Crystals that contain mercury: calculated volume per atom, formation energy, shear modulus and longitudinal speed of sound

For 10 crystals that contain mercury, the volume per atom, formation energy, shear modulus and longitudinal speed of sound given below were computed with CP2K 2026.2 at the LDA level.

| crystal | volume per atom (Å³) | formation energy (eV/atom) | shear modulus (GPa) | longitudinal speed of sound (km/s) |
|---|---|---|---|---|
| Cu2HgSiTe4 (Ama2) | 27.11 | -0.046 | 23 | 3.7 |
| Hg4TeSe3 (P3m1) | 29.56 | -0.167 | 14 | 3.0 |
| Hg5TeSe4 (I-4m2) | 29.27 | -0.182 | 14 | 3.0 |
| HgSnTeSe (Pm) | 26.57 | -0.211 | 16 | 2.9 |
| Hg5Se2S3 (R3m) | 26.09 | -0.237 | 15 | 3.2 |
| HgCdTe2 (P3m1) | 33.77 | -0.251 | 14 | 3.0 |
| HgZnTe2 (R3m) | 30.53 | -0.264 | 19 | 3.3 |
| Al2HgTe4 (P-42m) | 30.99 | -0.377 | 18 | 3.3 |
| ZnCd2HgSe4 (Cm) | 26.14 | -0.467 | 18 | 3.6 |
| ZnHgS2 (P6_3mc) | 21.54 | -0.572 | 24 | 4.1 |

The longitudinal speed of sound generally follows the shear modulus, being higher in crystals whose shear modulus is higher. A counterexample is given by HgSnTeSe and Hg4TeSe3. With a shear modulus of 16 GPa, HgSnTeSe exceeds Hg4TeSe3 (14 GPa) in this respect, but its longitudinal speed of sound, 2.9 km/s, is lower than the 3.0 km/s found for Hg4TeSe3.